Calculated values of minimum optical phonon frequency and volume per atom follow for 15 crystals that contain antimony. Method: PET-OMat-S+D3(BJ). Program: UPET. The mean atomic mass is not a calculated result. It follows from the formula.

| crystal | structure | min. optical phonon at Γ (cm⁻¹) | mean atomic mass (u) | volume per atom (Å³) |
|---|---|---|---|---|
| GaAlSb2 | P3m1 | 40.3 | 85.1 | 29.0 |
| BiSbTe3 | R3m | 43.4 | 142.7 | 32.9 |
| Sb2As2Te3S3 | Cm | -78.5 | 87.2 | 25.5 |
| Bi2Sb4Te7Se2 | C2/m | 38.4 | 130.4 | 31.3 |
| Ga2InSb3 | C222 | 36.2 | 103.3 | 30.8 |
| BiSb3Te3Se3 | Pm | 43.7 | 119.4 | 29.5 |
| Bi2Sb2Te3Se3 | Pm | 35.3 | 128.1 | 30.2 |
| AlB5SbN5 | Cm | 52.7 | 22.7 | 13.3 |
| Ga2Sb2Te3S3 | Cm | 23.9 | 86.2 | 27.2 |
| TaNbSb2O10 | Pm | -33.8 | 48.4 | 14.0 |
| CuSbCl4 | C2/m | -75.2 | 54.5 | 24.5 |
| CaLiSb | P4/nmm | 81.8 | 56.3 | 23.7 |
| Bi3SbTe5Se | Pm | 36.2 | 146.6 | 32.4 |
| SbSeBr | Pnma | 22.9 | 93.5 | 28.3 |
| Ga2In2Sb3As | Cm | 32.3 | 101.2 | 30.2 |

Knowing the volume per atom of a crystal in this table does not help predict its minimum optical phonon frequency.

Some frequencies in the table may be negative. These stand for imaginary modes, and the structure is then not stable in this form. Caveat: a calculated result does not mean the crystal can be made. Some of these crystals exist only on paper.